Below are HSE06 results for 10 crystals of space group Pm-3m. The calculations were run in the unnamed plane-wave code and give the Debye temperature, shear modulus and maximum zone-centre phonon frequency without LO shift of each crystal.

| crystal | elastic Debye temperature (K) | shear modulus (GPa) | max. phonon at Γ, no LO shift (cm⁻¹) |
|---|---|---|---|
| Al3InSe4 | 289 | 28.9 | 184.19 |
| Y3MgN | 386 | 48.5 | 314.58 |
| La3InO | 276 | 42.6 | 338.92 |
| Y3CdN | 398 | 68.0 | 343.09 |
| Lu3MgO | 293 | 53.8 | 349.30 |
| Y3MgO | 397 | 52.4 | 349.93 |
| Y3InO | 337 | 49.0 | 385.40 |
| MgSc3O | 584 | 70.3 | 407.56 |
| Y3GaO | 362 | 51.2 | 430.67 |
| Zr3HfCN3 | 668 | 188.8 | 562.27 |

Of all crystals listed, Zr3HfCN3 has the highest shear modulus (188.8 GPa). Al3InSe4 has the lowest shear modulus (28.9 GPa). There is a tendency for Debye temperature and shear modulus to move in the same direction. Crystals with a higher Debye temperature mostly show a higher shear modulus. An example against the trend is Y3MgN. Its Debye temperature of 386 K exceeds the 293 K of Lu3MgO. Its shear modulus of 48.5 GPa is nonetheless lower than that of Lu3MgO, which is 53.8 GPa. Splitting the table helps here. The 3 crystals that contain nitrogen average 101.8 GPa in shear modulus, and the rest average 49.7 GPa.